**Computed densities of states near the Fermi level in a set of crystals of space group P2_1**

Calculations with r2SCAN in VASP gave the densities of states near the Fermi level of 14 crystals of space group P2_1, which are collected in the table. The crystal structures had been relaxed beforehand with a different method, PBE. The column for mean atomic mass is obtained from the formula of each crystal and not from the calculations.

| crystal | DOS within 0.2 eV of the Fermi level (states/eV per atom) | mean atomic mass (u) |
|---|---|---|
| CoNiSi2 | 0.40 | 43.4 |
| GaFe2P | 0.55 | 53.1 |
| Fe2SiGe | 0.77 | 53.1 |
| Al2NiRu | 0.46 | 53.4 |
| CoRuSi2 | 0.07 | 54.0 |
| Ni2SiGe | 0.36 | 54.5 |
| CoNiSiGe | 0.44 | 54.6 |
| CoPdSi2 | 0.41 | 55.4 |
| Fe2BSb | 0.43 | 61.1 |
| Ru2BSb | 0.62 | 83.7 |
| NiPtSiGe | 0.39 | 88.6 |
| PdPtSiGe | 0.25 | 100.6 |
| Pt2SiGe | 0.21 | 122.7 |
| Os2BSb | 0.67 | 128.3 |

The highest density of states near the Fermi level in the table is that of Fe2SiGe, at 0.77 states/eV per atom, and the lowest is that of CoRuSi2, at 0.07 states/eV per atom. Within this set, the density of states near the Fermi level gives no clear indication of the mean atomic mass.